Listed below are the minimum direct gap, volume per atom and density of 9 crystals that contain indium, as calculated with WC in SIESTA 5.4.2. The mean atomic mass is not a result of the calculations but follows directly from the chemical formula.

| crystal | mean atomic mass (u) | minimum direct gap (eV) | volume per atom (Å³) | density (g/cm³) |
|---|---|---|---|---|
| Sc2AlInN4 (P3m1) | 36.0 | 1.78 | 13.6 | 4.4 |
| InAlN2 (R-3m) | 42.5 | 2.12 | 10.7 | 6.6 |
| AlIn2N3 (C2/m) | 49.8 | 0.95 | 11.5 | 7.2 |
| In2O3 (C2/m) | 55.5 | 0.65 | 13.4 | 6.9 |
| LiHf2InO6 (R3) | 57.5 | 3.89 | 12.1 | 7.9 |
| ScIn5N6 (P31m) | 58.6 | 0.71 | 15.6 | 6.2 |
| Cs2LiInCl6 (Fm-3m) | 60.0 | 2.59 | 27.2 | 3.7 |
| InAlSb2 (P-4m2) | 96.3 | 0.46 | 32.2 | 5.0 |
| InTl2Cl3 (Cmmm) | 105.0 | 1.37 | 26.5 | 6.6 |

Values of the volume per atom range from 10.7 Å³ for InAlN2 to 32.2 Å³ for InAlSb2. A broad positive relation between mean atomic mass and volume per atom is seen: the crystals with a higher mean atomic mass mostly show a larger volume per atom. One deviation is seen for AlIn2N3 compared with Sc2AlInN4: the mean atomic mass is higher for AlIn2N3 (49.8 u) than for Sc2AlInN4 (36.0 u), whereas the volume per atom of AlIn2N3 (11.5 Å³) is smaller than that of Sc2AlInN4 (13.6 Å³). The 4 crystals that contain nitrogen have a mean volume per atom of 12.8 Å³, compared with 22.3 Å³ for the remaining crystals.